For 17 films with (11-20) faces, the surface energy and band gap listed here come from calculations with PBEsol, carried out in VASP.

\begin{tabular}{lrrrr}
\hline
crystal & crystal structure & film & surface energy (J/m²) & band gap (eV) \\
\hline
Zn3Cd2Te2S3(11-20) & R3m & 4.1 Å & 0.20 & 2.5 \\
TiWC(11-20) & P3m1 & 7.5 Å & 3.61 & 0.0 \\
AlGa2As3(11-20) & P3m1 & 8.0 Å & 0.72 & 1.0 \\
KInS2(11-20) & R-3m & 3.9 Å & 0.20 & 2.7 \\
LuZrHf2(11-20) & P-6m2 & 8.1 Å & 1.73 & 0.0 \\
AlSb(11-20) & wurtzite & 13.0 Å & 0.57 & 1.0 \\
Cd2SnPb2S5(11-20) & R3m & 4.0 Å & 0.23 & 1.9 \\
ScAlN2(11-20) & R-3m & 9.1 Å & 2.81 & 0.8 \\
GaIn4As4P(11-20) & R3m & 6.3 Å & 0.60 & 0.4 \\
Al3Ag(11-20) & P-6m2 & 7.2 Å & 1.08 & 0.0 \\
In5Sb3AsP(11-20) & R3m & 4.5 Å & 0.38 & 1.3 \\
Mg2ZnS3(11-20) & P-3m1 & 3.6 Å & 0.62 & 2.0 \\
PtTe2(11-20) & CdI2 type & 8.1 Å & 0.89 & 0.0 \\
Al5Sb4As(11-20) & R3m & 6.4 Å & 0.66 & 0.0 \\
Na2Li2TeSe(11-20) & R3m & 9.4 Å & 0.26 & 2.2 \\
Pb3SeS2(11-20) & P-3m1 & 8.4 Å & 0.36 & 1.2 \\
Al2AsP(11-20) & R3m & 9.9 Å & 0.88 & 0.8 \\
\hline
\end{tabular}

The surface energy and the band gap tend to pull in opposite directions: where the surface energy is higher, the band gap is usually smaller. The trend does not always hold. ScAlN2(11-20) has a higher surface energy than Al5Sb4As(11-20) (2.81 J/m² against 0.66 J/m²), yet its band gap is larger: 0.8 eV compared with 0.0 eV. Also at odds with the trend are AlGa2As3(11-20) and GaIn4As4P(11-20). The surface energy of AlGa2As3(11-20) is higher (0.72 J/m² against 0.60 J/m² for GaIn4As4P(11-20)), and yet GaIn4As4P(11-20) shows a band gap of 0.4 eV while that of AlGa2As3(11-20) is 1.0 eV, so it is AlGa2As3(11-20) whose band gap is larger. A mean surface energy of 0.32 J/m² for the 5 crystals that contain sulfur stands against 1.18 J/m² for all the others.